All the values in the table below come from calculations, not measurements: r2SCAN in the unnamed plane-wave code was used to work out the volume per atom and effective electron mass of 8 crystals that contain yttrium.

| crystal | volume per atom (Å³) | electron mass (mₑ) |
|---|---|---|
| YScSiGeO7 (P1) | 12.6 | 0.533 |
| YGaBN3 (P3m1) | 11.6 | 0.239 |
| YInF6 (P4/mmm) | 19.2 | 0.589 |
| YAlInN3 (P-3m1) | 11.8 | 0.485 |
| Y2ScAlO6 (P4/mmm) | 11.3 | 0.515 |
| Y5Sc3In4N12 (I-4m2) | 13.2 | 0.302 |
| YAlIn2O6 (R3) | 11.8 | 0.330 |
| Y2Ti2O7 (Fd-3m) | 11.7 | 0.905 |

In this table, the volume per atom and the effective electron mass show no clear relation to each other. Of the crystals in the table, YInF6 has the largest volume per atom, at 19.2 Å³, and Y2ScAlO6 has the smallest, at 11.3 Å³. The volume per atom of YAlIn2O6 is 11.8 Å³, very close to the 11.7 Å³ of Y2Ti2O7. Their effective electron mass, on the other hand, is quite different, at 0.330 mₑ and 0.905 mₑ.